# Crystals that contain silver: Fermi velocity, density, volume per atom and density of states near the Fermi level

The table lists the Fermi velocity, density, volume per atom and density of states near the Fermi level of 7 crystals that contain silver, calculated with PBE+D3(BJ) in GPAW.

```
crystal,structure,mean Fermi velocity (×10⁵ m/s),density (g/cm³),volume per atom (Å³),DOS within 0.2 eV of the Fermi level (states/eV per atom)
AlAgNF,P3m1,3.20,4.474,15.574,0.469
InAgNF,P3m1,3.64,5.931,17.897,0.474
AgSe3,P4/mmm,10.79,6.666,21.472,0.433
Mg2AgAu,Heusler,12.68,8.530,17.201,0.269
ZnAg,CsCl type,14.12,9.442,15.235,0.241
Zn2AgAu,Heusler,14.32,11.783,15.347,0.236
CdAg,CsCl type,14.57,10.010,18.271,0.251
```

Where the Fermi velocity is higher, the density is usually higher as well. The tendency does not hold for CdAg and Zn2AgAu. Although CdAg has the higher Fermi velocity, 14.57 ×10⁵ m/s compared with 14.32 ×10⁵ m/s, its density of 10.010 g/cm³ is lower than the 11.783 g/cm³ of Zn2AgAu. At 11.783 g/cm³, the density of Zn2AgAu is the highest in the set. That of AlAgNF, 4.474 g/cm³, is the lowest.